Results for films with (111) faces: density of states near the Fermi level and net spin moment per atom

The table lists density of states near the Fermi level and net spin moment per atom for 17 films with (111) faces, all calculated with PBEsol in VASP.

<table>
<tr><th>crystal</th><th>crystal structure</th><th>film</th><th>DOS within 0.2 eV of the Fermi level (states/eV per atom)</th><th>net moment per atom (μB)</th></tr>
<tr><td>CoCu2(111)</td><td>fluorite</td><td>15.6 Å</td><td>1.67</td><td>0.546</td></tr>
<tr><td>FeCo3(111)</td><td>Cu3Au type</td><td>8.0 Å</td><td>1.02</td><td>1.852</td></tr>
<tr><td>Rb2OsBr6(111)</td><td>Fm-3m</td><td>6.0 Å</td><td>0.63</td><td>0.222</td></tr>
<tr><td>AlFe3(111)</td><td>Cu3Au type</td><td>8.3 Å</td><td>1.00</td><td>1.655</td></tr>
<tr><td>AlNi3(111)</td><td>Cu3Au type</td><td>6.1 Å</td><td>1.04</td><td>0.169</td></tr>
<tr><td>MnPt3(111)</td><td>Cu3Au type</td><td>6.7 Å</td><td>1.11</td><td>1.115</td></tr>
<tr><td>GdZrPt6(111)</td><td>–</td><td>9 Å, Zr at the surface</td><td>0.93</td><td>0.886</td></tr>
<tr><td>MnNi3(111)</td><td>–</td><td>8 Å, Ni at the surface</td><td>1.21</td><td>1.270</td></tr>
<tr><td>K2MoCl6(111)</td><td>Fm-3m</td><td>11.2 Å</td><td>0.61</td><td>0.222</td></tr>
<tr><td>Co(111)</td><td>fcc</td><td>4.0 Å</td><td>0.77</td><td>1.653</td></tr>
<tr><td>Fe3Ni(111)</td><td>Cu3Au type</td><td>4.1 Å</td><td>1.15</td><td>2.222</td></tr>
<tr><td>LaGdPt6(111)</td><td>–</td><td>9 Å, La at the surface</td><td>0.93</td><td>0.890</td></tr>
<tr><td>CoPt(111)</td><td>–</td><td>8 Å, Pt at the surface</td><td>0.93</td><td>0.964</td></tr>
<tr><td>Ni3Pt(111)</td><td>Cu3Au type</td><td>4.2 Å</td><td>1.75</td><td>0.649</td></tr>
<tr><td>Fe3Ge(111)</td><td>–</td><td>8 Å, Fe at the surface</td><td>0.69</td><td>1.663</td></tr>
<tr><td>Fe6AuPt(111)</td><td>–</td><td>8 Å, Au at the surface</td><td>1.10</td><td>2.054</td></tr>
<tr><td>GaNi3(111)</td><td>Cu3Au type</td><td>6.1 Å</td><td>1.09</td><td>0.194</td></tr>
</table>

In this set, net spin moment per atom and density of states near the Fermi level appeared unrelated. A mean density of states near the Fermi level of 1.25 states/eV per atom was found for the 5 crystals that contain nickel, and of 0.95 states/eV per atom for the others.